Here we look at 10 point defects in crystals that contain oxygen. For each one the table gives maximum gap near the Fermi level and maximum atomic spin moment, calculated with PBE using GPAW.

```json
[
  {"crystal": "Zr2SiGeO8", "crystal structure": "I-4", "defect": "Y-doped, cell of 24 atoms", "max. gap near the Fermi level (eV)": 3.8, "max. spin moment of an atom (μB)": 0.05},
  {"crystal": "Al4GeO8", "crystal structure": "C2/m", "defect": "12.5% Zn", "max. gap near the Fermi level (eV)": 3.3, "max. spin moment of an atom (μB)": 0.14},
  {"crystal": "ZrTiO4", "crystal structure": "P2_1", "defect": "Nb-doped, cell of 24 atoms", "max. gap near the Fermi level (eV)": 2.5, "max. spin moment of an atom (μB)": 0.27},
  {"crystal": "TiO2", "crystal structure": "Pbcn", "defect": "25% Nb", "max. gap near the Fermi level (eV)": 2.5, "max. spin moment of an atom (μB)": 0.30},
  {"crystal": "BaTiO3", "crystal structure": "Amm2", "defect": "5.56% Cl", "max. gap near the Fermi level (eV)": 2.0, "max. spin moment of an atom (μB)": 0.27},
  {"crystal": "GeO2", "crystal structure": "I4_1/amd", "defect": "Ge vacancy, cell of 29 atoms", "max. gap near the Fermi level (eV)": 1.8, "max. spin moment of an atom (μB)": 0.40},
  {"crystal": "MgZnO2", "crystal structure": "P3m1", "defect": "Zn vacancy (site 2 of 3), cell of 35 atoms", "max. gap near the Fermi level (eV)": 1.7, "max. spin moment of an atom (μB)": 0.24},
  {"crystal": "Ba2ZrSnO6", "crystal structure": "P4/mmm", "defect": "F interstitial, cell of 31 atoms", "max. gap near the Fermi level (eV)": 1.3, "max. spin moment of an atom (μB)": 0.33},
  {"crystal": "NaMnO2", "crystal structure": "C2/m", "defect": "Pt-doped, cell of 32 atoms", "max. gap near the Fermi level (eV)": 1.1, "max. spin moment of an atom (μB)": 3.44},
  {"crystal": "NiN2O6", "crystal structure": "Pa-3", "defect": "Si-doped, cell of 36 atoms", "max. gap near the Fermi level (eV)": 0.9, "max. spin moment of an atom (μB)": 1.61}
]
```

On the whole, a larger maximum gap near the Fermi level goes with a smaller maximum atomic spin moment in this table. A few crystals may not follow this. TiO2 with 25% Nb and the Zn vacancy in MgZnO2 go against this tendency. TiO2 with 25% Nb has the larger maximum gap near the Fermi level of the two (2.5 eV and 1.7 eV), but its maximum atomic spin moment of 0.30 μB is larger than that of the Zn vacancy in MgZnO2, which is 0.24 μB.